The density of states near the Fermi level and substitution energy of 9 point defects in crystals that contain carbon were calculated with PBE, using GPAW, and are collected in the table.

\begin{tabular}{lrrrr}
\hline
crystal & crystal structure & defect & DOS within 0.4 eV of the Fermi level (states/eV per atom) & substitution energy (eV) \\
\hline
GeSn2C & P3m1 & Bi-doped, cell of 36 atoms & 0.274 & 1.1 \\
TiNb3Mo2C3 & P3m1 & V-doped, cell of 36 atoms & 0.518 & 0.4 \\
Ca3TiBi2C & P-6m2 & Ge-doped, cell of 28 atoms & 0.703 & 0.4 \\
YB2C2 & P4/mbm & Sr-doped, cell of 40 atoms & 0.158 & 1.1 \\
Si3GeSnC3 & P3m1 & B-doped, cell of 32 atoms & 0.089 & -1.5 \\
Si3GeC2 & I-4m2 & N-doped, cell of 30 atoms & 0.219 & 0.0 \\
ZrHf3C4 & R-3m & Nb-doped, cell of 32 atoms & 0.162 & 0.5 \\
Si2GeSnC2 & I-4m2 & Sb-doped, cell of 30 atoms & 0.129 & 1.1 \\
ZrTaC2 & P4/mmm & Mo-doped, −1.6\% biaxial strain in the (001) plane, cell of 32 atoms & 0.263 & 1.6 \\
\hline
\end{tabular}

The substitution energy does not follow the density of states near the Fermi level in any evident way in these data. At 0.703 states/eV per atom, the density of states near the Fermi level of Ge-doped Ca3TiBi2C is the highest in the table. That of B-doped Si3GeSnC3, 0.089 states/eV per atom, is the lowest. For the 3 crystals that contain silicon, the mean density of states near the Fermi level is 0.146 states/eV per atom. The remaining crystals give 0.346 states/eV per atom.

Defect energies here are for neutral defects, with atoms exchanged with the pure elements.